### Films with (010) faces that contain molybdenum, work function and density of states near the Fermi level from calculation

Table contents: work function and density of states near the Fermi level of 9 films with (010) faces that contain molybdenum, from PBE calculations performed with SIESTA. The calculations used structures relaxed at the PBEsol level.

```
crystal       crystal structure    film  work function (eV)  DOS within 0.2 eV of the Fermi level (states/eV per atom)
TiMo3CN(010)               Imm2   8.5 Å                3.68                                                        0.7
Mo2C(010)                  Pbcn   6.0 Å                3.82                                                        0.8
TiMo2(010)               P2_1/m   8.8 Å                4.08                                                        1.1
TiMoSi2(010)             P2_1/m   4.0 Å                4.15                                                        0.7
NbMo(010)                  Cmmm  13.6 Å                4.16                                                        0.8
MnMo(010)                  Cmmm  12.7 Å                4.21                                                        1.1
WMoSi4(010)              P2_1/m   4.5 Å                4.30                                                        0.6
WMo3(010)                  Immm   6.7 Å                4.36                                                        1.0
W3Mo(010)                  Immm   8.9 Å                4.46                                                        0.8
```

Work function and density of states near the Fermi level show no systematic correlation here. The largest work function is found for W3Mo(010), the smallest work function for TiMo3CN(010). The 3 crystals that contain tungsten have a mean work function of 4.37 eV, against 4.02 eV for the remainder.